Calculated work function and density of states near the Fermi level of films with (001) faces

The table below lists the work function and density of states near the Fermi level of 13 films with (001) faces, all calculated with PBEsol in GPAW 26.7.0. Keep in mind that the geometries were taken from a PBE relaxation done beforehand.

```
crystal        crystal structure                     film  work function (eV)  DOS within 0.2 eV of the Fermi level (states/eV per atom)
Pd3Ir2(001)                    –  10 Å, Ir at the surface                 5.8                                                       1.65
TaB(001)               rock salt                   18.4 Å                 4.9                                                       0.19
Cu2Ru(001)                I4/mmm                   17.5 Å                 4.8                                                       0.93
Te(001)                    Pm-3m                   12.8 Å                 4.8                                                       0.56
Cu(001)                      fcc                    3.6 Å                 4.8                                                       0.35
FeB(001)                    Pnma                    6.0 Å                 4.6                                                       0.63
TiSi2(001)                  Cmcm                    5.4 Å                 4.5                                                       0.50
Ta2NbGe6(001)               C222                   13.6 Å                 4.5                                                       0.65
TiSi(001)                   Pnma                    5.0 Å                 4.4                                                       1.25
AuSn4(001)                  Ccce                   13.3 Å                 4.2                                                       0.58
Al2Ni(001)                     –  12 Å, Al at the surface                 4.1                                                       0.49
Hf2Cu(001)                I4/mmm                   16.8 Å                 4.0                                                       1.41
HfP(001)               rock salt                   10.5 Å                 3.8                                                       0.58
```

Of all the entries, Pd3Ir2(001) has the largest work function, at 5.8 eV, and HfP(001) has the smallest, at 3.8 eV. As far as this table goes, the density of states near the Fermi level and the work function are not related in any obvious way.